Consider the following 13 crystals of space group R3m. Their mean nearest-neighbour distances were calculated using CP2K at the PBE level, and the results are given in the table. The mean atomic mass column is obtained from the formula alone, not from the computed results.

```
crystal     mean nearest-neighbour distance (Å)  mean atomic mass (u)
MgHg3SeS3                                  2.58                100.15
ZnGeAs2                                    2.47                 71.96
MgZnSeS                                    2.43                 50.18
Zn3Cd2SeS4                                 2.43                 62.82
GaBSb2                                     2.41                 81.01
In5B2As3P4                                 2.39                 67.46
Li2Mg2CO                                   2.18                 15.08
SiSn2C                                     2.18                 69.38
CoPdSeO                                    2.09                 65.08
Zn3CdO4                                    2.02                 46.57
Hf2Si3C5                                   1.94                 50.13
YAlO3                                      1.94                 32.78
Si9C5                                      1.92                 22.34
```

Looking down the mean nearest-neighbour distance column, the values run from 1.92 Å for Si9C5 up to 2.58 Å for MgHg3SeS3. The mean nearest-neighbour distance and the mean atomic mass broadly rise together: the crystals with a larger mean nearest-neighbour distance are, for the most part, those with a higher mean atomic mass. Compare MgZnSeS with SiSn2C: MgZnSeS has the larger mean nearest-neighbour distance, 2.43 Å as against 2.18 Å, and yet its mean atomic mass (50.18 u) is lower than that of SiSn2C (69.38 u).